We look at the mean nearest-neighbour distance, electron mean free path at 300 K, density and density of states near the Fermi level of 13 crystals of space group P-62m. The numbers are calculated, not measured. The method is r2SCAN, and the program is the unnamed code.

\begin{tabular}{lrrrr}
\hline
crystal & mean nearest-neighbour distance (Å) & electron mean free path at 300 K (nm) & density (g/cm³) & DOS within 0.2 eV of the Fermi level (states/eV per atom) \\
\hline
TaN & 2.0814 & 33.78 & 14.246 & 0.085 \\
NbN & 2.0847 & 27.01 & 7.744 & 0.126 \\
VN & 1.9203 & 11.61 & 5.870 & 0.258 \\
Sc3Al3Ga2Ni & 2.6146 & 10.35 & 4.494 & 0.275 \\
Al2Ni & 2.4851 & 10.31 & 4.758 & 0.356 \\
Zr3Al3Cu2Pd & 2.6140 & 5.93 & 6.421 & 0.454 \\
Rh5Mo & 2.6757 & 5.29 & 12.135 & 1.088 \\
CoRu2 & 2.5628 & 3.46 & 11.623 & 1.164 \\
Pd5Mo & 2.7346 & 3.20 & 11.714 & 0.936 \\
NiRu2 & 2.5740 & 3.03 & 11.458 & 1.125 \\
ScTi5 & 2.8989 & 2.86 & 4.303 & 0.897 \\
PtRu2 & 2.6797 & 2.72 & 15.618 & 1.173 \\
TiIrSi & 2.4898 & 1.56 & 10.288 & 0.572 \\
\hline
\end{tabular}

The range of the electron mean free path at 300 K runs from 1.56 nm for TiIrSi to 33.78 nm for TaN. A longer electron mean free path at 300 K usually means a lower density of states near the Fermi level in this table. The link is a tendency, not an exact one.

CoRu2 and TiIrSi do not fit the tendency. CoRu2 has a longer electron mean free path at 300 K (3.46 nm, against 1.56 nm for TiIrSi). Its density of states near the Fermi level is higher all the same (1.164 states/eV per atom, against 0.572 states/eV per atom). Split the table into two groups. The 3 crystals that contain nitrogen average 24.13 nm in electron mean free path at 300 K. The rest average 4.87 nm.